## A table of crystals that contain silicon and their density and volume per atom

Here are 14 crystals that contain silicon with their density and volume per atom. None of these numbers were measured. They come from HISS calculations run in the unnamed plane-wave code. No calculation went into the mean atomic mass. The formula determines it.

```
crystal,density (g/cm³),volume per atom (Å³),mean atomic mass (u)
PdSi (Pnma),7.719,14.467,67
PdPt3Si4 (Pm),11.364,14.686,100
WSi2 (Fddd),10.128,13.117,80
PdPtSi4 (Fdd2),7.361,15.559,69
Mg3ZnSi2 (Pn-3m),2.676,20.111,32
TaMoSi (Fmmm),11.289,14.954,102
PdSi2 (Pnnm),5.810,15.490,54
CoSi (Pnma),6.627,10.902,44
Zr2Ti2SiGe (P4mm),5.840,17.956,63
PtSi2 (Pnnm),8.925,15.582,84
MgZnSi (half-Heusler),3.490,18.681,39
SiSnP2 (I-42d),4.060,21.344,52
V6SiSn (Pm-3),6.914,13.583,57
MgZn7Si4 (P-43m),4.734,17.371,50
```

SiSnP2 has the largest volume per atom in the table, at 21.344 Å³. CoSi has the smallest, at 10.902 Å³. In most cases, the crystal with the larger volume per atom has the lower density.

The tendency does not hold for TaMoSi and CoSi. With 14.954 Å³ against 10.902 Å³, TaMoSi has the larger volume per atom, but with 11.289 g/cm³ against 6.627 g/cm³, its density is higher. In TaMoSi, each atom has more space than in CoSi. On that basis alone, TaMoSi would be the lighter material. But its atoms weigh 102 u on average, against 44 u in CoSi. So TaMoSi is denser. Compare PdSi and PdPt3Si4. Their volume per atom barely differs: 14.467 Å³ against 14.686 Å³. Their density does: 7.719 g/cm³ against 11.364 g/cm³. 3 crystals in the table contain zinc. Their mean volume per atom is 18.721 Å³. For the rest, it is 15.240 Å³.